**Electron affinity, band gap and mean nearest-neighbour distance of single layers that contain selenium**

Below are the electron affinity, band gap and mean nearest-neighbour distance of 9 single layers that contain selenium. Each value comes from an r2SCAN+D3(BJ) calculation carried out in the unnamed code.

```
crystal,electron affinity (eV),band gap (eV),mean nearest-neighbour distance (Å)
Nb3ReSe8,5.3,0.21,2.562
HfSe2,4.9,0.99,2.671
SbSe2,3.9,1.36,2.500
Bi2Se3,4.3,1.50,2.773
Hf2SeS3,5.1,1.28,2.561
Al2Se5,3.9,1.82,2.410
Mo5Te2Se8,3.9,1.47,2.548
Hf3Se5S,4.9,1.04,2.624
Bi2TeSe2,4.7,1.48,2.938
```

Although the band gap of Mo5Te2Se8 (1.47 eV) is close to that of Bi2TeSe2 (1.48 eV), their electron affinities differ clearly: 3.9 eV against 4.7 eV. The band gap and the electron affinity largely run against each other: a larger band gap usually comes with a smaller electron affinity. Bi2Se3 and SbSe2 provide a counterexample. The band gap of Bi2Se3 is larger (1.50 eV against 1.36 eV), but the electron affinity of Bi2Se3 is larger (4.3 eV against 3.9 eV). If we separate the 3 crystals that contain hafnium from the rest, their mean electron affinity is 5.0 eV, compared with 4.3 eV for the rest.